For 10 crystals that contain iron, the degree of spin polarisation near the Fermi level and net spin moment per atom were computed at the PBEsol level with the unnamed code. The results are collected in the table.

```
crystal           degree of spin polarisation (%)  net moment per atom (μB)
Cr3FeAs4 (P2/m)                              6.59                     0.996
MnFe4Pt5 (P2/m)                             23.10                     1.671
GaFe6Sn (P-6m2)                             25.03                     1.600
FeNi (C2/m)                                 55.29                     1.573
FeNi3 (I4/mmm)                              67.33                     1.128
FeGe (P2_13)                                67.93                     0.507
Sr2FeO3 (Immm)                              79.91                     0.425
CrFeCoGe (F-43m)                            98.45                     0.750
Ga2FeSe4 (P-42m)                            98.96                     0.571
KFeF3 (I4/mcm)                             100.00                     0.800
```

Among the crystals listed, KFeF3 has the highest degree of spin polarisation near the Fermi level, at 100.00 %, and Cr3FeAs4 the lowest, at 6.59 %. The degree of spin polarisation near the Fermi level is mostly lower where the net spin moment per atom is larger. An exception is formed by KFeF3 and FeGe: the net spin moment per atom of KFeF3 (0.800 μB) is larger than that of FeGe (0.507 μB), yet its degree of spin polarisation near the Fermi level (100.00 %) is higher than that of FeGe (67.93 %).